Crystals that contain zinc: formation energy and band gap

For 12 crystals that contain zinc, the table gives the formation energy and band gap that VASP 6.6.1 yields at the PBE level.

| crystal | structure | formation energy (eV/atom) | band gap (eV) |
|---|---|---|---|
| Zn6TeSe2S3 | P4/mmm | -0.3503 | 0.000 |
| ZnCu7 | P2/m | -0.0243 | 0.000 |
| ZnSeO4 | F-43m | -0.0461 | 0.000 |
| ZnAg2O2 | P2_1/c | -0.5329 | 0.000 |
| Mg4ZnCdAs4 | P-4m2 | -0.3845 | 0.000 |
| MgZn3SnO6 | R3m | -1.6244 | 0.192 |
| Zn3SnO4 | P3m1 | -1.2700 | 0.216 |
| MgZn2SnO4 | P3m1 | -1.5815 | 0.338 |
| MgZn2Cd3Hg2Te8 | C2 | -0.4298 | 0.485 |
| ZnBeCd2Se4 | Pm | -0.6062 | 0.919 |
| Y3ZnTlAs3P | R3m | -0.7833 | 1.005 |
| Mg2Zn3O5 | C2/m | -1.8714 | 1.593 |

Where the formation energy is higher, the band gap is usually smaller. An exception is ZnBeCd2Se4, whose formation energy of -0.6062 eV/atom is higher than that of MgZn3SnO6 (-1.6244 eV/atom), while its band gap, 0.919 eV, is larger than that of MgZn3SnO6, 0.192 eV. The formation energy ranges from -1.8714 eV/atom for Mg2Zn3O5 to -0.0243 eV/atom for ZnCu7. The mean formation energy reaches -1.4920 eV/atom among the 3 crystals that contain tin and -0.5588 eV/atom among the rest.